The following table gives calculated values for 8 films that contain bismuth. The electron affinity and band gap were computed with HSE06@PBE, and all runs were performed with GPAW. Before the present calculations, PBE had been used to relax the crystal structures.

```
crystal	crystal structure	film	electron affinity (eV)	band gap (eV)
BiSb(11-20)	R3m	9.0 Å	4.197	0.278
BiSbSe3(100)	Pnma	17.4 Å	4.225	1.431
TlBiS2(11-20)	R-3m	8.3 Å	3.092	2.192
BiSI(010)	Pnma	4.2 Å	4.234	2.624
Ga5Bi2Sb3(110)	–	11 Å, Bi at the surface	3.562	0.804
LiBiO3(11-20)	R-3c	10.9 Å	7.614	1.088
Al2Ga2BiSbP2(11-20)	–	8 Å, Bi at the surface	3.466	1.601
Al2Ga2BiSb2As(11-20)	–	9 Å, As at the surface	3.791	1.145
```

At the upper end of the range, BiSI(010) reaches a band gap of 2.624 eV. At the lower end stands BiSb(11-20), with 0.278 eV. For these crystals, band gap and electron affinity appear to vary independently of each other. For the 5 entries that contain antimony, the mean band gap amounts to 1.052 eV, as against 1.968 eV for the remainder.